# Films that contain silicon: calculated surface energy and mean nearest-neighbour distance

In what follows, 15 films that contain silicon are compared by their surface energy and mean nearest-neighbour distance, all calculated with PBE in VASP.

```
crystal          crystal structure    film  surface energy (J/m²)  mean nearest-neighbour distance (Å)
MgSiN2(11-20)                 P3m1   7.8 Å                    0.9                                 1.78
CaMnSi(100)                 P4/nmm   7.9 Å                    1.2                                 2.54
RuSi(110)                CsCl type   8.3 Å                    1.6                                 2.49
TiIrSi2(100)                Pmn2_1   3.9 Å                    1.5                                 2.46
TaNbSi2(010)                  Amm2   6.5 Å                    2.1                                 2.58
WSi2(0001)                  P6_222   6.6 Å                    2.0                                 2.53
Ti2Ni2SiGe(100)             Pmn2_1   7.4 Å                    2.3                                 2.39
TiSi(010)                     Cmmm  14.6 Å                    1.2                                 2.64
Ni2HgSi(110)                P4/mmm   4.0 Å                    1.0                                 2.47
NiIrSi2(100)                Pmn2_1   7.0 Å                    2.0                                 2.31
W2MoSi6(100)                  C2/m   7.9 Å                    2.4                                 2.55
HfPtSi(110)           half-Heusler   4.3 Å                    1.9                                 2.54
Co2NiSi6(100)               I4/mmm   3.8 Å                    1.5                                 2.30
CoPdSiGe(110)                 P4mm   9.3 Å                    0.9                                 2.37
LaSi(100)                     Cmcm   9.2 Å                    1.2                                 2.76
```

Between MgSiN2(11-20) and LaSi(100) lies the full spread in mean nearest-neighbour distance, from 1.78 Å to 2.76 Å. Across these crystals, the surface energy does not follow the mean nearest-neighbour distance in any evident way. Although Ti2Ni2SiGe(100) and CoPdSiGe(110) are almost alike in mean nearest-neighbour distance, at 2.39 Å and 2.37 Å, their surface energies of 2.3 J/m² and 0.9 J/m² are clearly apart.